Data set of crystals that contain molybdenum: maximum zone-centre phonon frequency without LO shift and Debye temperature

Each row of the table is one of 11 crystals that contain molybdenum, and the columns give its maximum zone-centre phonon frequency without LO shift and Debye temperature. The numbers were calculated in SevenNet with SevenNet-0.

| crystal | structure | max. phonon at Γ, no LO shift (cm⁻¹) | elastic Debye temperature (K) |
|---|---|---|---|
| Nb2Mn3Mo | R-3m | 292.8 | 302.3 |
| WMoSiN | Pmm2 | 415.8 | 322.5 |
| CoMo2 | I4/mcm | 254.8 | 271.8 |
| TiNbAlMo | F-43m | 228.3 | 211.0 |
| TiNiWMo | F-43m | 191.6 | 285.5 |
| NbWMo2 | Heusler | 154.1 | 246.5 |
| Ni2Mo | P6_3/mmc | 402.3 | 387.7 |
| NbPt6Mo | P-6m2 | 138.6 | 223.4 |
| TiMoC | P3m1 | 580.4 | 523.3 |
| ZrW2MoN4 | P2/m | 653.4 | 476.4 |
| MoP | WC type | 327.9 | 426.2 |

As a rule, the maximum zone-centre phonon frequency without LO shift is higher where the Debye temperature is higher. This is a tendency, not a strict law. NbWMo2 and TiNbAlMo go against this tendency. NbWMo2 has the higher Debye temperature of the two (246.5 K against 211.0 K), yet its maximum zone-centre phonon frequency without LO shift (154.1 cm⁻¹) is lower than that of TiNbAlMo (228.3 cm⁻¹). The mean Debye temperature is 245.8 K among the 4 crystals that contain niobium and 384.8 K among the others.